### Volume per atom and formation energy computed for a set of crystals that contain scandium

Below are the calculated volume per atom and formation energy of 11 crystals that contain scandium. The calculations used r2SCAN as implemented in the unnamed code.

| crystal | volume per atom (Å³) | formation energy (eV/atom) |
|---|---|---|
| ScAlMgO4 (R3m) | 10.747 | -3.3821 |
| ScAl2InO6 (P2_1/c) | 10.897 | -2.8736 |
| CuScO2 (P6_3/mmc) | 12.711 | -2.6016 |
| ScZrN2 (P4/mmm) | 11.693 | -2.1191 |
| ScAlGaN3 (C2/c) | 9.752 | -1.1967 |
| Sc4Ga3InN8 (P2/m) | 11.017 | -1.0750 |
| Y3Sc2InSb6 (P3m1) | 28.206 | -1.0283 |
| ScNbSi2 (Pmc2_1) | 16.287 | -0.7687 |
| ScGeBiTe2S2 (Pmm2) | 29.262 | -0.6521 |
| Na3ScAs2 (Cmmm) | 29.789 | -0.5726 |
| ScZr3Al12 (P4mm) | 17.253 | -0.5116 |

There is a general tendency for a larger volume per atom to go with a higher formation energy. The tendency does not hold for ScAl2InO6 and ScAlGaN3. Although the volume per atom of ScAl2InO6 is larger (10.897 Å³ compared with 9.752 Å³), its formation energy of -2.8736 eV/atom is lower than the -1.1967 eV/atom of ScAlGaN3. Here, too, the tendency does not hold. For CuScO2, the volume per atom is larger than for Sc4Ga3InN8 (12.711 Å³ and 11.017 Å³), whereas the formation energy is lower (-2.6016 eV/atom and -1.0750 eV/atom). These results do not tell us whether all of the crystals can be made. Some of them exist only on paper.